## Computed transverse speed of sound, density and mean nearest-neighbour distance of crystals of space group C2/m that contain ruthenium

Listed here are 13 crystals of space group C2/m that contain ruthenium with their transverse speed of sound, density and mean nearest-neighbour distance. These are calculated values, obtained with MACE-MPA-0 in MACE, not measurements.

```json
[
  {"crystal": "NbRu4Mo", "transverse speed of sound (km/s)": 2.302, "density (g/cm³)": 10.860, "mean nearest-neighbour distance (Å)": 2.61},
  {"crystal": "SrRuO3", "transverse speed of sound (km/s)": 1.665, "density (g/cm³)": 5.937, "mean nearest-neighbour distance (Å)": 2.16},
  {"crystal": "Ir6Ru", "transverse speed of sound (km/s)": 3.380, "density (g/cm³)": 20.791, "mean nearest-neighbour distance (Å)": 2.71},
  {"crystal": "IrRu3O8", "transverse speed of sound (km/s)": 3.160, "density (g/cm³)": 7.845, "mean nearest-neighbour distance (Å)": 1.98},
  {"crystal": "HfTi2RuO8", "transverse speed of sound (km/s)": 3.673, "density (g/cm³)": 6.159, "mean nearest-neighbour distance (Å)": 1.99},
  {"crystal": "FeNiRu2", "transverse speed of sound (km/s)": 3.277, "density (g/cm³)": 10.260, "mean nearest-neighbour distance (Å)": 2.59},
  {"crystal": "NiRuMo", "transverse speed of sound (km/s)": 2.467, "density (g/cm³)": 10.498, "mean nearest-neighbour distance (Å)": 2.55},
  {"crystal": "Ta4Ru2N3", "transverse speed of sound (km/s)": 2.533, "density (g/cm³)": 14.064, "mean nearest-neighbour distance (Å)": 2.10},
  {"crystal": "Co3RuSi8", "transverse speed of sound (km/s)": 2.664, "density (g/cm³)": 5.158, "mean nearest-neighbour distance (Å)": 2.33},
  {"crystal": "Sr2RuSnO6", "transverse speed of sound (km/s)": 2.756, "density (g/cm³)": 6.145, "mean nearest-neighbour distance (Å)": 2.13},
  {"crystal": "RuSnPb2O6", "transverse speed of sound (km/s)": 2.336, "density (g/cm³)": 9.047, "mean nearest-neighbour distance (Å)": 2.14},
  {"crystal": "CuRu", "transverse speed of sound (km/s)": 2.634, "density (g/cm³)": 10.512, "mean nearest-neighbour distance (Å)": 2.51},
  {"crystal": "LaYRu4P4", "transverse speed of sound (km/s)": 3.059, "density (g/cm³)": 7.622, "mean nearest-neighbour distance (Å)": 2.51}
]
```

The transverse speed of sound ranges from 1.665 km/s for SrRuO3 to 3.673 km/s for HfTi2RuO8. Knowing the mean nearest-neighbour distance of a crystal here tells one little about its transverse speed of sound. A similar mean nearest-neighbour distance does not guarantee a similar transverse speed of sound. For NbRu4Mo and FeNiRu2 the mean nearest-neighbour distance is 2.61 Å and 2.59 Å, while the transverse speed of sound is 2.302 km/s and 3.277 km/s.